Calculations with PET-OMat-S in UPET were carried out for 9 point defects in crystals that contain aluminium, and the resulting substitution energy, change in volume per atom and distance to the site's neighbours are tabulated below.

\begin{tabular}{lrrrrr}
\hline
crystal & crystal structure & defect & substitution energy (eV) & change in volume (\%) & mean distance to neighbours (Å) \\
\hline
Al4As3P & Pmm2 & Ge-doped, cell of 32 atoms & 1.68 & 0.558 & 2.4508 \\
AlAsN2O & Cc & Cd-doped, cell of 30 atoms & 5.47 & 3.610 & 2.1726 \\
Al2In2SbP3 & Pm & Ge-doped, cell of 32 atoms & 1.36 & 1.030 & 2.5296 \\
Al4Co2NiIr & P4/mmm & Pd-doped, cell of 32 atoms & -0.25 & 1.351 & 2.7159 \\
Al2Ga3As5 & R3m & Te-doped, cell of 30 atoms & 0.47 & 2.088 & 2.7285 \\
Al5GaAs6 & P3m1 & Si-doped, cell of 48 atoms & 1.03 & -0.135 & 2.4362 \\
AlGa4B3N8 & Pmm2 & Cd-doped, cell of 32 atoms & 4.17 & 2.745 & 2.1094 \\
Al6Ga & R-3m & Ge-doped, cell of 28 atoms & 0.32 & 0.584 & 2.8788 \\
Al3GaIn2N6 & P3m1 & Ge-doped, cell of 36 atoms & 2.90 & 0.359 & 1.9450 \\
\hline
\end{tabular}

The substitution energy mostly decreases as the distance to the site's neighbours increases. This does not hold for Cd-doped AlAsN2O and Ge-doped Al3GaIn2N6. The distance to the site's neighbours of Cd-doped AlAsN2O is larger, 2.1726 Å against 1.9450 Å, while its substitution energy is higher, 5.47 eV against 2.90 eV. A distance to the site's neighbours of 2.8788 Å is calculated for Ge-doped Al6Ga, the largest value in the table. The smallest, 1.9450 Å, belongs to Ge-doped Al3GaIn2N6.